This report covers 10 crystals of space group I-4. Their band gap and formation energy were obtained from PBEsol calculations carried out with VASP 6.6.1.

```json
[
  {"crystal": "HfSiGeSnO8", "band gap (eV)": 2.72, "formation energy (eV/atom)": -2.4691},
  {"crystal": "LiGeBO4", "band gap (eV)": 4.63, "formation energy (eV/atom)": -2.2002},
  {"crystal": "VBi2PO8", "band gap (eV)": 2.22, "formation energy (eV/atom)": -2.0234},
  {"crystal": "VBi2AsO8", "band gap (eV)": 2.27, "formation energy (eV/atom)": -1.7211},
  {"crystal": "CrAgMoBiO8", "band gap (eV)": 1.23, "formation energy (eV/atom)": -1.5996},
  {"crystal": "ZnCdNi4O8", "band gap (eV)": 0.00, "formation energy (eV/atom)": -0.9714},
  {"crystal": "AlGaHgS4", "band gap (eV)": 1.79, "formation energy (eV/atom)": -0.7091},
  {"crystal": "VZnCu2S4", "band gap (eV)": 0.00, "formation energy (eV/atom)": -0.5837},
  {"crystal": "MgCu2SiTe4", "band gap (eV)": 0.52, "formation energy (eV/atom)": -0.2185},
  {"crystal": "ZnAg2GeTe4", "band gap (eV)": 0.00, "formation energy (eV/atom)": -0.1248}
]
```

Sorted from the highest formation energy to the lowest formation energy, the list starts with ZnAg2GeTe4 at -0.1248 eV/atom and ends with HfSiGeSnO8 at -2.4691 eV/atom. The formation energy and the band gap broadly run against each other here. Where the formation energy is higher, the band gap is mostly smaller. The tendency does not hold for MgCu2SiTe4 and ZnCdNi4O8. The formation energy of MgCu2SiTe4 is higher, -0.2185 eV/atom compared with -0.9714 eV/atom, but its band gap, 0.52 eV, is larger than that of ZnCdNi4O8, 0.00 eV. Averaged over the 6 crystals that contain oxygen, the formation energy is -1.8308 eV/atom. For the remaining crystals the average is -0.4090 eV/atom.